### Table of computed volume per atom and density for crystals of space group R-3m

We compute the volume per atom and density of 15 crystals of space group R-3m with LDA, using SIESTA, and collect the results in the table below. We obtain the mean atomic mass from the chemical formula, not from the calculations. Volumes from LDA tend to be slightly smaller than measured ones, which makes the densities slightly too high.

```
crystal    volume per atom (Å³)  mean atomic mass (u)  density (g/cm³)
AlInP2                    17.99                  50.9            4.703
TiTaC2                    10.28                  63.2           10.211
NaBiF4                    14.19                  51.3            6.006
Hf4TaC2N3                 11.24                  96.1           14.202
Ga2Te3                    25.39                 104.4            6.831
TaW                       16.69                 182.4           18.145
MgZnO2                     9.24                  30.4            5.466
MnAuS2                    15.91                  79.0            8.246
TiWC2                      9.89                  63.9           10.738
RbYF4                     15.81                  41.7            4.384
As8Te9                    26.32                 102.8            6.486
ScGaN2                    10.12                  35.7            5.856
Bi                        33.98                 209.0           10.212
AlAgO2                    10.68                  41.7            6.488
MgMnO2                     9.78                  27.8            4.721
```

The mean atomic mass and the volume per atom follow a common trend: where the mean atomic mass is higher, the volume per atom is usually larger too. Hf4TaC2N3 and AlInP2 illustrate a departure: the mean atomic mass is 96.1 u for Hf4TaC2N3 and 50.9 u for AlInP2, but the volume per atom of Hf4TaC2N3 (11.24 Å³) is smaller than that of AlInP2 (17.99 Å³). Another exception involves RbYF4 and TiWC2. Here TiWC2 shows the higher mean atomic mass, 63.9 u against 41.7 u, and nevertheless a smaller volume per atom, 9.89 Å³ against 15.81 Å³ for RbYF4.